### Mean nearest-neighbour distance and surface energy across films with (001) faces

The table below covers 9 films with (001) faces and gives the mean nearest-neighbour distance and surface energy of each. PBEsol calculations in VASP 6.6.1 supply every value.

```
crystal       crystal structure    film  mean nearest-neighbour distance (Å)  surface energy (J/m²)
TeO2(001)              P4_32_12   7.4 Å                               1.8993                  0.168
HfSnSe4(001)             I4_1/a   3.4 Å                               2.5925                  0.493
BaCeO3(001)                Pnma   6.2 Å                               2.2290                  0.863
Si(001)                I4_1/amd  16.5 Å                               2.4314                  1.177
SnO2(001)                rutile   9.6 Å                               2.0097                  1.961
Ni2Cu3(001)                Immm  12.4 Å                               2.4520                  2.030
HfNbN2(001)                Pmmn  15.8 Å                               2.1886                  2.469
SiO2(001)                rutile   8.1 Å                               1.6971                  2.794
TaAg(001)                P4/nmm  18.1 Å                               2.7773                  4.108
```

The surface energy ranges from 0.168 J/m² for TeO2(001) to 4.108 J/m² for TaAg(001). Knowing the surface energy of a crystal here tells little about its mean nearest-neighbour distance.